# Longitudinal speed of sound and maximum zone-centre phonon frequency without LO shift for a set of crystals that contain titanium

Below are calculated longitudinal speed of sound and maximum zone-centre phonon frequency without LO shift for 15 crystals that contain titanium. The calculations used PET-OMat-S and ran in UPET 0.3.1. Whether all of these crystals can be made is a separate question. These calculations do not answer it. Some of the crystals are known only on paper.

```
crystal,structure,longitudinal speed of sound (km/s),"max. phonon at Γ, no LO shift (cm⁻¹)"
Ti3V3C2N4,C2/m,9.036,680.73
Ti4CN2,I4/mmm,8.899,731.41
HfTi5W2C8,C2/m,7.700,730.87
TiVP2,Imm2,7.382,384.46
Ti5Al4Cu,P4/mmm,6.544,297.60
Ti4Al4NiCu3,Pm,6.410,503.21
ZrTiSiN,R3m,6.286,524.19
TiAl5Ir,P4/mmm,6.174,362.01
TiMoGe,P-62m,5.799,300.92
LaTi2SbO6,R3,5.288,559.97
TiTaSiC,R3m,5.275,648.41
Ti2Ta2Co5Ni,P4mm,5.108,272.87
TiTaIr2,P4/mmm,4.731,285.11
YTiGa,P4/nmm,4.649,228.50
Ti2PdPtGe4,Pm,4.396,273.39
```

As a rule, the longitudinal speed of sound goes up with the maximum zone-centre phonon frequency without LO shift. It is a tendency, not a law. TiTaSiC and Ti5Al4Cu go against the trend. The maximum zone-centre phonon frequency without LO shift is 648.41 cm⁻¹ for TiTaSiC and 297.60 cm⁻¹ for Ti5Al4Cu. But the longitudinal speed of sound is 5.275 km/s for TiTaSiC and 6.544 km/s for Ti5Al4Cu, so it is lower for TiTaSiC.

The same happens with LaTi2SbO6 and TiVP2. Of the two, LaTi2SbO6 has the higher maximum zone-centre phonon frequency without LO shift (559.97 cm⁻¹ against 384.46 cm⁻¹). Its longitudinal speed of sound, though, is lower: 5.288 km/s against 7.382 km/s. Group the crystals by whether they contain carbon. The 4 that do have a mean maximum zone-centre phonon frequency without LO shift of 697.86 cm⁻¹. The others have 362.93 cm⁻¹. The maximum zone-centre phonon frequency without LO shift ranges from 228.50 cm⁻¹ for YTiGa up to 731.41 cm⁻¹ for Ti4CN2.